## Crystals of space group R-3: degree of spin polarisation near the Fermi level, maximum atomic spin moment and density of states near the Fermi level

All 15 crystals of space group R-3 in the table were run with PBE in GPAW, and the columns give degree of spin polarisation near the Fermi level, maximum atomic spin moment and density of states near the Fermi level. Keep in mind that some of these crystals exist only on paper, and calculations of this kind cannot tell whether each one can be made.

| crystal | degree of spin polarisation (%) | max. spin moment of an atom (μB) | DOS within 0.2 eV of the Fermi level (states/eV per atom) |
|---|---|---|---|
| Ni6Pd | 80 | 0.74 | 1.677 |
| FeCoO3 | 5 | 3.29 | 0.808 |
| La2CrFeO6 | 11 | 3.83 | 0.587 |
| MnCrO3 | 94 | 3.37 | 0.548 |
| La2CoNiS6 | 12 | 0.50 | 0.539 |
| La2MnCoO6 | 97 | 2.84 | 0.536 |
| CuSnF6 | 100 | 0.78 | 0.493 |
| FeNiSi2O6 | 100 | 3.63 | 0.475 |
| CaCrB2O6 | 100 | 2.00 | 0.456 |
| TiFeO3 | 100 | 3.52 | 0.433 |
| MnFeO3 | 100 | 3.51 | 0.372 |
| La2MnFeO6 | 100 | 3.43 | 0.322 |
| La2AlNiO6 | 100 | 0.82 | 0.293 |
| Cr2Te3 | 83 | 2.98 | 0.284 |
| CrSnF6 | 6 | 2.91 | 0.262 |

Of all entries, La2CrFeO6 shows the largest maximum atomic spin moment, 3.83 μB, and La2CoNiS6 the smallest, 0.50 μB. In this table, maximum atomic spin moment and degree of spin polarisation near the Fermi level don't appear to be related in any clear way. Averaged over the 6 crystals that contain iron, the maximum atomic spin moment is 3.54 μB, compared with 1.88 μB for the rest.